## Table of band gaps, crystals that contain sulfur

The table gives band gaps of 12 crystals that contain sulfur. These are calculated values, obtained with LDA in GPAW 26.7.0. Geometry relaxation was done with a different method, PBE, before these calculations. The mean atomic mass is not a calculated result. It follows from the formula.

\begin{tabular}{lrr}
\hline
crystal & band gap (eV) & mean atomic mass (u) \\
\hline
NaNbS3 (R3m) & 0.37 & 42.4 \\
GeS2 (I-42d) & 2.38 & 45.6 \\
NbSO (Cmmm) & 0.00 & 47.0 \\
Sc2GeSeS3 (Imm2) & 0.41 & 48.2 \\
Mg2Zn2TeSe2S (P-42\_1m) & 1.49 & 62.1 \\
Ga2TeS2 (I4\_1md) & 1.79 & 66.2 \\
CsSb2S4 (P-1) & 1.29 & 72.1 \\
BaSrHf2S6 (P-6m2) & 0.00 & 77.4 \\
WPb3S6 (Fm-3m) & 0.00 & 99.8 \\
Tl9SbAs2S9 (P3m1) & 1.21 & 114.3 \\
ZnPb3Se3S (R3m) & 0.78 & 119.5 \\
Pb3Se2S (Immm) & 0.28 & 135.3 \\
\hline
\end{tabular}

In this table the band gap and the mean atomic mass show no clear relation.